PySCF 2.15.1 calculations with LDA supplied the minimum direct gap, electron affinity and ionisation energy of the 7 sheets that contain tellurium tabulated below. All structures were first relaxed with rev-vdW-DF2.

```
crystal                               form  minimum direct gap (eV)  electron affinity (eV)  ionisation energy (eV)
GeSb2Te4                          2 layers                      0.3                    3.66                    3.96
WTe2                              4 layers                      1.0                    3.83                    4.71
GeSnSb4Te8                        2 layers                      0.4                    4.50                    4.85
SnSb2Te4     parallel, Te over a deeper Te                      0.3                    4.61                    4.96
MoTe2              turned 180°, Te over Te                      1.1                    3.97                    5.09
Ge2Bi3SbTe8                   single layer                      1.0                    4.43                    5.34
PbBi2Te4                      single layer                      1.2                    4.62                    5.58
```

In this set the electron affinity is largest for PbBi2Te4 (4.62 eV) and smallest for GeSb2Te4 (3.66 eV). A larger electron affinity goes, on the whole, with a higher ionisation energy. GeSnSb4Te8 runs against this tendency: its electron affinity of 4.50 eV is larger than that of MoTe2 (3.97 eV), yet its ionisation energy, 4.85 eV, is lower than the 5.09 eV of MoTe2. Likewise, SnSb2Te4 has a larger electron affinity than Ge2Bi3SbTe8 (4.61 eV compared with 4.43 eV), while its ionisation energy is lower, at 4.96 eV against 5.34 eV.